# Volume per atom, maximum zone-centre phonon frequency without LO shift, Fermi velocity and minimum optical phonon frequency for a set of crystals of space group P6_3/mmc

For 6 crystals of space group P6_3/mmc, the volume per atom, maximum zone-centre phonon frequency without LO shift, Fermi velocity and minimum optical phonon frequency were calculated with rev-vdW-DF2 using CP2K, and the results are collected in the following table.

```
crystal,volume per atom (Å³),"max. phonon at Γ, no LO shift (cm⁻¹)",mean Fermi velocity (×10⁵ m/s),min. optical phonon at Γ (cm⁻¹)
TiSn,27.4,256.96,2.5,47.2
NbC,13.3,660.13,5.8,233.3
AlC,11.6,655.48,5.1,139.9
Au,17.6,147.37,12.8,32.6
TaC,13.0,702.36,6.3,172.0
VC,10.5,723.47,3.7,326.1
```

On the whole, a higher maximum zone-centre phonon frequency without LO shift goes with a smaller volume per atom in this table. For TiSn and Au the tendency does not hold. With 256.96 cm⁻¹, the maximum zone-centre phonon frequency without LO shift of TiSn is higher than the 147.37 cm⁻¹ of Au, yet its volume per atom, 27.4 Å³, is larger than 17.6 Å³. With 27.4 Å³, TiSn shows the largest volume per atom of the set, whereas VC, at 10.5 Å³, shows the smallest volume per atom.